**Calculated minimum direct gap and effective electron mass across crystals of space group Imm2**

Using VASP 6.6.1 with PBEsol, we calculated the minimum direct gap and effective electron mass of 15 crystals of space group Imm2, and the results are collected in the table. Before the calculations, each structure was relaxed with PBE. Mean atomic mass is not a calculated result but follows from the chemical formula.

```
crystal    minimum direct gap (eV)  electron mass (mₑ)  mean atomic mass (u)
Cd3TeSeS                      0.32                0.04                 95.98
BeCd2Se2S                     0.98                0.13                 70.64
HfAl2PbO6                     3.27                1.10                 53.56
Hf3Si3N8                      1.34                0.48                 52.27
HfGeSn2O8                     1.38                0.24                 51.38
Zr2HfGeO8                     2.03                0.62                 46.80
BaHfAl2O6                     3.77                1.50                 46.58
Zn3SO2                        0.36                0.11                 43.37
SrHfAl2O6                     3.95                1.16                 41.61
ZrHfTi2O8                     2.40                1.23                 41.12
HfTi2GeO8                     1.39                0.87                 39.57
ZrTi2GeO8                     1.40                0.88                 32.30
Si3Ge3N8                      1.99                0.38                 29.59
Li3GeC2                       1.16                0.80                 19.58
Li3SiC2                       1.25                0.84                 12.15
```

- Among all entries, BaHfAl2O6 shows the largest effective electron mass (1.50 mₑ) and Cd3TeSeS the smallest (0.04 mₑ).
- Across the table, effective electron mass mostly increases along with minimum direct gap, so a larger minimum direct gap tends to mean a larger effective electron mass.
- For Si3Ge3N8 (minimum direct gap 1.99 eV, effective electron mass 0.38 mₑ) and Li3SiC2 (minimum direct gap 1.25 eV, effective electron mass 0.84 mₑ), the tendency fails: the larger minimum direct gap belongs to Si3Ge3N8, yet its effective electron mass is smaller.
- Also against the trend: HfGeSn2O8 has a larger minimum direct gap than Li3GeC2 (1.38 eV vs. 1.16 eV) but a smaller effective electron mass (0.24 mₑ vs. 0.80 mₑ).
- Similar minimum direct gap need not mean similar effective electron mass: HfGeSn2O8 (1.38 eV, 0.24 mₑ) and HfTi2GeO8 (1.39 eV, 0.87 mₑ) show this.